Using VASP 6.6.1 at the TPSS level, I obtained the band gap and lattice parameter a of 12 crystals with the wurtzite structure, as listed below. Unlike the other columns, the mean atomic mass comes from the formula and not from any calculation.

```
crystal  band gap (eV)  mean atomic mass (u)  a (Å)
BeO              7.460                 12.51  2.708
SiC              2.237                 20.05  3.081
MnO              0.000                 35.47  3.437
CuO              0.000                 39.77  3.120
GaN              1.744                 41.87  3.206
GeC              2.362                 42.32  3.219
CdO              0.000                 64.20  3.689
InN              0.000                 64.41  3.580
CdS              1.321                 72.23  4.211
SiSn             0.202                 73.40  4.269
InAs             0.000                 94.87  4.349
InSb             0.000                118.29  4.659
```

The lattice parameter a is largest for InSb, with 4.659 Å, and smallest for BeO, with 2.708 Å. In most cases, the crystal with the larger lattice parameter a also has the higher mean atomic mass. The tendency does not hold for MnO and GaN: although the lattice parameter a of MnO (3.437 Å) is larger than that of GaN (3.206 Å), the mean atomic mass of MnO (35.47 u) is lower than that of GaN (41.87 u). Of the crystals in the table, 3 contain indium. Their mean lattice parameter a is 4.196 Å, against 3.438 Å for the remaining ones.